This table lists the Young's modulus and elastic constant C12 of 12 crystals of four elements. The values were calculated with PET-MAD-S 1.6 in UPET 0.3.1. Unlike the other values, the mean atomic mass is not a result of the calculations. It is taken from the formula.

| crystal | structure | mean atomic mass (u) | Young's modulus (GPa) | C12 (GPa) |
|---|---|---|---|---|
| Ta2NbCN2 | P-6m2 | 82.5 | 444.6 | 131 |
| Sc2AlGaN4 | R3m | 30.3 | 360.6 | 136 |
| Ti3Al2W3C4 | P-3m1 | 66.4 | 295.6 | 93 |
| AlCuAgIr | P3m1 | 97.7 | 176.9 | 94 |
| Nb4Ru2CN | P-3m1 | 75.0 | 170.0 | 118 |
| Ca3Zr3In2N2 | P-4m2 | 65.2 | 143.4 | 51 |
| Y3Al2InN6 | P3m1 | 43.3 | 125.7 | 91 |
| Ge3Sn3P2N6 | P-6 | 51.4 | 106.3 | 66 |
| GaIn5SbAs5 | P3m1 | 95.0 | 67.3 | 39 |
| Be2Cd3Se4S | I-4m2 | 70.3 | 63.2 | 30 |
| BaScGeF | P4/nmm | 68.5 | 59.1 | 21 |
| Ba2Cu2CS | P-6m2 | 74.3 | 36.6 | 75 |

The highest Young's modulus in the table belongs to Ta2NbCN2 (444.6 GPa). The lowest Young's modulus belongs to Ba2Cu2CS (36.6 GPa). Most crystals with a higher elastic constant C12 also show a higher Young's modulus. This does not have to hold for every pair. Comparing Ba2Cu2CS and GaIn5SbAs5 shows an exception. The elastic constant C12 is higher for Ba2Cu2CS (75 GPa) than for GaIn5SbAs5 (39 GPa). The Young's modulus, however, is lower for Ba2Cu2CS (36.6 GPa) than for GaIn5SbAs5 (67.3 GPa).